Calculated values: lattice parameter a, electron mean free path at 300 K and phonon-limited resistivity at 300 K of crystals of space group I4/mmm that contain nitrogen

This table covers 11 crystals of space group I4/mmm that contain nitrogen. Their lattice parameter a, electron mean free path at 300 K and phonon-limited resistivity at 300 K were obtained from calculations with r2SCAN in the unnamed code. The mean atomic mass is determined by the formula and is independent of the calculations.

```
crystal   a (Å)  electron mean free path at 300 K (nm)  resistivity from phonons at 300 K (μΩ cm)  mean atomic mass (u)
Ti4CN2   4.2339                                      3                                         39                 33.07
ZrTi3N4  4.3490                                      3                                         22                 36.36
Zr4CN2   4.6045                                      3                                         43                 57.85
Hf4CN2   4.5340                                      3                                         38                107.71
ZrHf3N4  4.5423                                      4                                         17                 85.34
Ti4CN3   4.2483                                      6                                         16                 30.69
Zr4CN3   4.6152                                      7                                         15                 52.37
Hf4CN3   4.5513                                      8                                         14                 96.00
Ti3C2N   3.0363                                      9                                         15                 30.27
Zr3C2N   3.3018                                     10                                         16                 51.95
Hf3C2N   3.2538                                     12                                         13                 95.58
```

The phonon-limited resistivity at 300 K ranges from 13 μΩ cm for Hf3C2N to 43 μΩ cm for Zr4CN2. Where the electron mean free path at 300 K is longer, the phonon-limited resistivity at 300 K is usually lower. Zr3C2N has a longer electron mean free path at 300 K than Zr4CN3 (10 nm against 7 nm), yet its phonon-limited resistivity at 300 K is higher, at 16 μΩ cm against 15 μΩ cm. The phonon-limited resistivity at 300 K follows no steady trend down the group in the series Ti3C2N 15 μΩ cm, Zr3C2N 16 μΩ cm, Hf3C2N 13 μΩ cm.